### Calculated elastic constant C33, transverse speed of sound, estimated Vickers hardness and maximum zone-centre phonon frequency without LO shift of crystals of space group P-4m2 that contain arsenic

The table lists elastic constant C33, transverse speed of sound, estimated Vickers hardness and maximum zone-centre phonon frequency without LO shift for 9 crystals of space group P-4m2 that contain arsenic, calculated with PET-MAD-S 1.6 in UPET.

| crystal | C33 (GPa) | transverse speed of sound (km/s) | estimated Vickers hardness (GPa) | max. phonon at Γ, no LO shift (cm⁻¹) |
|---|---|---|---|---|
| AlIn5As6 | 80.85 | 2.24 | 4.0 | 350 |
| GaInAs2 | 88.18 | 2.42 | 4.8 | 239 |
| AlInAs2 | 89.47 | 2.57 | 4.7 | 349 |
| Al4Sb3As | 82.98 | 2.75 | 4.7 | 349 |
| GaAlAs2 | 102.47 | 2.99 | 6.0 | 367 |
| InBAsP | 174.95 | 3.07 | 7.2 | 651 |
| Al4As3P | 107.27 | 3.50 | 6.3 | 437 |
| Al2AsP | 111.88 | 3.78 | 6.6 | 409 |
| Al4AsP3 | 117.02 | 4.11 | 6.9 | 469 |

Maximum zone-centre phonon frequency without LO shift ranges from 239 cm⁻¹ for GaInAs2 to 651 cm⁻¹ for InBAsP. Crystals with a higher elastic constant C33 mostly have a higher maximum zone-centre phonon frequency without LO shift as well.

Compare GaInAs2 and AlIn5As6: the elastic constant C33 is higher for GaInAs2 (88.18 GPa, against 80.85 GPa), but the maximum zone-centre phonon frequency without LO shift is lower (239 cm⁻¹, against 350 cm⁻¹). 4 crystals here contain phosphorus. Their maximum zone-centre phonon frequency without LO shift averages 492 cm⁻¹, against 331 cm⁻¹ for the others.